### Elastic constant C12, elastic constant C11, lattice parameter a and elastic constant C44 of selected crystals with the Heusler structure

The elastic constant C12, elastic constant C11, lattice parameter a and elastic constant C44 of 8 crystals with the Heusler structure were determined by PET-OMat-S calculations in UPET 0.3.1 and are presented below.

| crystal | C12 (GPa) | C11 (GPa) | a (Å) | C44 (GPa) |
|---|---|---|---|---|
| TaAgIr2 | 252.0 | 220 | 6.35 | 135 |
| FeCo2Si | 167.7 | 221 | 5.62 | 119 |
| AlCu2Ru | 173.7 | 159 | 5.92 | 106 |
| AlNi2Ru | 216.7 | 156 | 5.83 | 97 |
| ScZr2Al | 87.1 | 69 | 6.96 | 60 |
| LiIn2Pt | 75.9 | 101 | 6.61 | 53 |
| InAg2Au | 92.1 | 82 | 6.71 | 45 |
| Ac2ZnSn | 35.0 | 55 | 8.03 | 23 |

In general, the elastic constant C11 is lower where the lattice parameter a is larger, although the relation is not strict. A counterexample is given by TaAgIr2 and AlNi2Ru. With a lattice parameter a of 6.35 Å, TaAgIr2 exceeds AlNi2Ru (5.83 Å) in this respect, but its elastic constant C11, 220 GPa, is higher than the 156 GPa found for AlNi2Ru. The lattice parameter a ranges from 5.62 Å for FeCo2Si to 8.03 Å for Ac2ZnSn.